For 11 crystals that contain sulfur, longitudinal speed of sound, formation energy and maximum zone-centre phonon frequency without LO shift were computed with SevenNet at the SevenNet-l3i5 level and are collected below.

| crystal | structure | longitudinal speed of sound (km/s) | formation energy (eV/atom) | max. phonon at Γ, no LO shift (cm⁻¹) |
|---|---|---|---|---|
| Li4ZrS3O | Cmc2_1 | 5.1 | -1.602 | 651.39 |
| YTaPb2S6 | C2/m | 3.9 | -1.004 | 408.66 |
| LiInSeS | I2_12_12_1 | 3.7 | -0.914 | 340.87 |
| ScVSi2S2 | P4mm | 6.4 | -0.847 | 331.21 |
| AlGaIn2S5O | Cm | 4.7 | -0.805 | 464.40 |
| Zn3TeSeS | P3m1 | 4.0 | -0.618 | 295.29 |
| Ga2NiSe2S2 | C2 | 3.7 | -0.494 | 318.34 |
| In2Cu2SeS3 | C2 | 4.3 | -0.480 | 294.17 |
| CdPbSeS | P4/mmm | 3.6 | -0.464 | 157.90 |
| Al3Te2S | P-3m1 | 4.5 | -0.244 | 253.72 |
| Hg7SeS6 | R3m | 3.0 | -0.146 | 268.54 |

The highest formation energy in the table belongs to Hg7SeS6 (-0.146 eV/atom), the lowest to Li4ZrS3O (-1.602 eV/atom). In general, formation energy falls as maximum zone-centre phonon frequency without LO shift rises in this set. For AlGaIn2S5O and LiInSeS, the trend is reversed: 464.40 cm⁻¹ against 340.87 cm⁻¹ in maximum zone-centre phonon frequency without LO shift, but -0.805 eV/atom against -0.914 eV/atom in formation energy, so the formation energy of AlGaIn2S5O is higher. Crystals that contain selenium (6 in total) have a mean formation energy of -0.519 eV/atom, against -0.900 eV/atom for the others.